Sheets that contain tungsten and their calculated mean nearest-neighbour distance and layer spacing

These 13 sheets that contain tungsten are listed with their mean nearest-neighbour distance and layer spacing, which we calculated with PET-OMat-S+D3(BJ) in UPET 0.3.1.

| crystal | form | mean nearest-neighbour distance (Å) | layer spacing (Å) |
|---|---|---|---|
| WMoTe2S2 | 2 layers | 2.5047 | 6.7780 |
| WMoTe2Se2 | 2 layers | 2.6135 | 6.7733 |
| WSe2 | 4 layers | 2.5362 | 6.4490 |
| WMoSe4 | 2 layers | 2.5311 | 6.4273 |
| W2Se3S | 2 layers | 2.4707 | 6.4096 |
| WMo2Se6 | 2 layers | 2.5295 | 6.3872 |
| WMoSe2S2 | 2 layers | 2.4426 | 6.3085 |
| W2SeS3 | 2 layers | 2.4274 | 6.2827 |
| WSeS | 4 layers | 2.4524 | 6.2544 |
| WMoS4 | 3 layers | 2.4020 | 6.1319 |
| WMo3S8 | 2 layers | 2.3996 | 6.1224 |
| WS3 | 2 layers | 2.2280 | 5.4728 |
| Cu2WSe2S2 | 2 layers | 2.2944 | 5.1590 |

WMoTe2Se2 has the largest mean nearest-neighbour distance in the table, 2.6135 Å, while WS3 has the smallest, 2.2280 Å. As the layer spacing goes up, the mean nearest-neighbour distance mostly goes up with it. Take WMoTe2S2 and WSe2: the layer spacing is larger for WMoTe2S2 (6.7780 Å against 6.4490 Å), but the mean nearest-neighbour distance is smaller (2.5047 Å against 2.5362 Å).